# Exercise: density of states near the Fermi level, Fermi velocity, density and volume per atom for a set of crystals with the fcc structure

The density of states near the Fermi level, Fermi velocity, density and volume per atom of 6 crystals with the fcc structure appear in the table that follows. They come from calculations with revPBE, carried out in VASP 6.6.1.

```
crystal  DOS within 0.2 eV of the Fermi level (states/eV per atom)  mean Fermi velocity (×10⁵ m/s)  density (g/cm³)  volume per atom (Å³)
Au                                                           0.295                           13.21             17.9                 18.32
Li                                                           0.499                            8.05              0.5                 21.15
Nb                                                           1.531                            4.86              8.1                 18.95
Rh                                                           1.400                            5.75             12.0                 14.24
Pt                                                           1.907                            4.05             20.5                 15.79
Ir                                                           0.990                            7.41             21.8                 14.65
```

Put in ascending order of density of states near the Fermi level, the crystals turn out to be in descending order of Fermi velocity, and this holds for every one of them. Looking down the density of states near the Fermi level column, the values run from 0.295 states/eV per atom for Au up to 1.907 states/eV per atom for Pt.